**Crystals of space group P-62m: densities**

For 12 crystals of space group P-62m, I give the densities below. These are calculated values, obtained with LDA as implemented in SIESTA 5.4.2. I took the mean atomic mass from the formula, not from the calculations.

```
crystal     density (g/cm³)  mean atomic mass (u)
NaCaP                 2.439                  31.3
Na5LiSe6              3.527                  49.6
BaNaP                 3.951                  63.8
NaLi2Te3              4.410                  69.9
Na2Nb3TeS6            4.471                  53.7
Al2Ni                 4.886                  37.6
Ni6Si2B               7.945                  46.6
Ni6Ge2P               8.767                  58.7
NbRuB                 9.540                  68.3
Al2Ir                 9.639                  82.1
HfRuB                12.890                  96.8
TaN                  14.695                  97.5
```

- On the whole, the density follows the mean atomic mass: a higher mean atomic mass mostly comes with a higher density.
- Compare BaNaP with Ni6Si2B: BaNaP has the higher mean atomic mass (63.8 u versus 46.6 u), but a density (3.951 g/cm³) that is lower than that of Ni6Si2B (7.945 g/cm³).
- Why is BaNaP less dense than Ni6Si2B when its atoms are heavier? Its volume per atom is 26.800 Å³, against 9.734 Å³ for Ni6Si2B, and that larger volume is enough to outweigh the higher mass.

I expect slightly too small volumes from LDA, and therefore slightly too high densities.